What follows is a table of 21 films with (010) faces that contain nitrogen with their surface energy, mean nearest-neighbour distance and work function, each value calculated with PBE in the unnamed code.

<table>
<tr><th>crystal</th><th>crystal structure</th><th>film</th><th>surface energy (J/m²)</th><th>mean nearest-neighbour distance (Å)</th><th>work function (eV)</th></tr>
<tr><td>Hf2TiCN2(010)</td><td>Imm2</td><td>11.3 Å</td><td>1.5</td><td>2.1784</td><td>2.717</td></tr>
<tr><td>ZrHfTiN3(010)</td><td>Imm2</td><td>6.7 Å</td><td>1.3</td><td>2.1630</td><td>2.478</td></tr>
<tr><td>GaInN2(010)</td><td>R-3m</td><td>4.8 Å</td><td>1.5</td><td>2.1563</td><td>4.694</td></tr>
<tr><td>YSc2N3(010)</td><td>C2/m</td><td>4.9 Å</td><td>2.5</td><td>2.2113</td><td>2.862</td></tr>
<tr><td>ScAl3Ga2N6(010)</td><td>C2/m</td><td>4.5 Å</td><td>2.8</td><td>2.0377</td><td>4.702</td></tr>
<tr><td>ZrTi7N4(010)</td><td>Amm2</td><td>7.0 Å</td><td>2.2</td><td>2.0448</td><td>3.561</td></tr>
<tr><td>Ta6CN5(010)</td><td>Amm2</td><td>4.6 Å</td><td>3.2</td><td>2.0180</td><td>4.428</td></tr>
<tr><td>Ni3RuN(010)</td><td>C2/m</td><td>5.9 Å</td><td>1.9</td><td>1.8336</td><td>4.850</td></tr>
<tr><td>ZrHfN2(010)</td><td>C2/m</td><td>6.4 Å</td><td>2.4</td><td>2.1462</td><td>3.807</td></tr>
<tr><td>HfNbN2(010)</td><td>C2/m</td><td>6.1 Å</td><td>2.3</td><td>2.1052</td><td>3.888</td></tr>
<tr><td>Ga3AlN4(010)</td><td>C2/m</td><td>7.5 Å</td><td>2.0</td><td>2.0178</td><td>4.691</td></tr>
<tr><td>Y2Sc3AlN6(010)</td><td>C2/m</td><td>4.9 Å</td><td>2.5</td><td>2.1691</td><td>2.881</td></tr>
<tr><td>W2MoN3(010)</td><td>Cm</td><td>5.7 Å</td><td>1.7</td><td>2.0919</td><td>4.424</td></tr>
<tr><td>ZrHfNbN3(010)</td><td>Imm2</td><td>6.8 Å</td><td>1.4</td><td>2.1813</td><td>2.397</td></tr>
<tr><td>ZrTi2N3(010)</td><td>Immm</td><td>8.8 Å</td><td>1.3</td><td>2.0946</td><td>2.605</td></tr>
<tr><td>VW2N3(010)</td><td>Amm2</td><td>4.3 Å</td><td>2.3</td><td>2.0573</td><td>4.251</td></tr>
<tr><td>TaNb2N3(010)</td><td>Amm2</td><td>4.4 Å</td><td>3.0</td><td>2.1150</td><td>3.935</td></tr>
<tr><td>TaNb2CN2(010)</td><td>Imm2</td><td>8.8 Å</td><td>1.4</td><td>2.1477</td><td>3.066</td></tr>
<tr><td>Hf2CN(010)</td><td>C2/m</td><td>4.9 Å</td><td>3.3</td><td>2.2330</td><td>3.517</td></tr>
<tr><td>Nb2V2CN3(010)</td><td>Cm</td><td>6.1 Å</td><td>2.2</td><td>1.9726</td><td>3.827</td></tr>
<tr><td>Nb2CN(010)</td><td>C2/m</td><td>6.3 Å</td><td>2.5</td><td>2.0873</td><td>3.740</td></tr>
</table>

The work function ranges from 2.397 eV for ZrHfNbN3(010) up to 4.850 eV for Ni3RuN(010). The work function and the mean nearest-neighbour distance broadly run against each other here, so that a larger work function usually comes with a smaller mean nearest-neighbour distance. Not every pair fits, though. GaInN2(010) has a work function of 4.694 eV and ZrTi7N4(010) one of 3.561 eV, so GaInN2(010) is the one with the larger work function, and still its mean nearest-neighbour distance of 2.1563 Å is larger than the 2.0448 Å of ZrTi7N4(010). The same happens with Hf2CN(010) and ZrHfTiN3(010). At 3.517 eV, Hf2CN(010) has a larger work function than ZrHfTiN3(010) (2.478 eV), but its mean nearest-neighbour distance (2.2330 Å) is still larger than that of ZrHfTiN3(010) (2.1630 Å).